### Crystals that contain tungsten: calculated product of resistivity and mean free path, c-axis Drude plasma energy, Fermi velocity and formation energy

Calculated values of the product of resistivity and mean free path, c-axis Drude plasma energy, Fermi velocity and formation energy are reported here for 6 crystals that contain tungsten. All calculations were carried out in the unnamed plane-wave code at the r2SCAN level.

| crystal | structure | resistivity × mean free path (×10⁻¹⁶ Ω m²) | c-axis Drude plasma energy (eV) | mean Fermi velocity (×10⁵ m/s) | formation energy (eV/atom) |
|---|---|---|---|---|---|
| TaWGe | P3m1 | 14.615 | 5.060 | 5.472 | 0.33 |
| TaWC2 | P3m1 | 11.397 | 6.019 | 3.827 | 0.20 |
| WGeC2 | P-4m2 | 8.715 | 5.152 | 5.611 | 0.68 |
| WMo3 | P4/mmm | 7.390 | 7.423 | 4.942 | −0.01 |
| W2Mo | P-3m1 | 7.781 | 7.907 | 8.357 | 0.00 |
| TiW2 | CdI2 type | 7.246 | 5.677 | 3.794 | −0.07 |

Where the product of resistivity and mean free path is larger, the formation energy is mostly higher too. One exception is given by TaWGe, whose product of resistivity and mean free path (14.615 ×10⁻¹⁶ Ω m²) is larger than that of WGeC2 (8.715 ×10⁻¹⁶ Ω m²) while its formation energy (0.33 eV/atom) is lower than that of WGeC2 (0.68 eV/atom). Of all entries, WGeC2 has the highest formation energy, at 0.68 eV/atom, while TiW2 has the lowest, at −0.07 eV/atom.